### Data on crystals that contain tin: densities

Listed here are 8 crystals that contain tin together with their densities, which were computed with PBE using VASP. Unlike the other columns, the mean atomic mass is derived from the formula rather than calculated.

| crystal | structure | density (g/cm³) | mean atomic mass (u) |
|---|---|---|---|
| ZnSn2N2 | I4/mmm | 6.340 | 66.2 |
| Sn2TeO | P4/mmm | 6.017 | 95.3 |
| Cd3Sn2Pb11 | Cm | 9.803 | 178.4 |
| CsSn2 | P6/mmm | 4.492 | 123.4 |
| GeSn3Se | Pm-3m | 4.973 | 101.5 |
| Ga2SnO | P-3m1 | 6.500 | 68.5 |
| SnAs2Se | P6_3/mmc | 6.227 | 86.9 |
| Mn3Sn | Fm-3m | 8.165 | 70.9 |

The density ranges from 4.492 g/cm³ for CsSn2 up to 9.803 g/cm³ for Cd3Sn2Pb11. The mean atomic mass and the density show no clear relation to each other in this table.